### Fermi velocity and minimum optical phonon frequency for a set of crystals that contain cadmium

Given below are Fermi velocity and minimum optical phonon frequency of 11 crystals that contain cadmium, as calculated with PBE using VASP.

| crystal | mean Fermi velocity (×10⁵ m/s) | min. optical phonon at Γ (cm⁻¹) |
|---|---|---|
| Li3Cd (Fm-3m) | 7.76 | 172.38 |
| Li2MgCd (Heusler) | 9.74 | 129.95 |
| LiMgCd (half-Heusler) | 9.10 | 125.54 |
| Cd2AgRh (Heusler) | 7.01 | 102.40 |
| Li2LaCd (Heusler) | 2.59 | 74.45 |
| CdCuS2 (P-4m2) | 2.88 | 73.22 |
| Ca2CdPd (Amm2) | 4.87 | 71.48 |
| CdPbAs2 (P-4m2) | 4.01 | 36.63 |
| TaCdSe2 (P-6m2) | 4.10 | 19.79 |
| Cd2BiCl (P-6m2) | 4.77 | -35.24 |
| CdCoO2 (P4/mmm) | 1.10 | -164.73 |

The Fermi velocity ranges from 1.10 ×10⁵ m/s for CdCoO2 to 9.74 ×10⁵ m/s for Li2MgCd. A higher Fermi velocity mostly goes with a higher minimum optical phonon frequency here. Against this trend, the minimum optical phonon frequency of Cd2BiCl (-35.24 cm⁻¹) is lower than that of Li2LaCd (74.45 cm⁻¹), even though the Fermi velocity of Cd2BiCl (4.77 ×10⁵ m/s) is higher than that of Li2LaCd (2.59 ×10⁵ m/s). A mean Fermi velocity of 7.30 ×10⁵ m/s is found for the 4 crystals that contain lithium, against 4.11 ×10⁵ m/s for the rest. A negative entry in the frequency table stands for an imaginary frequency, which shows that this form of the structure is not stable.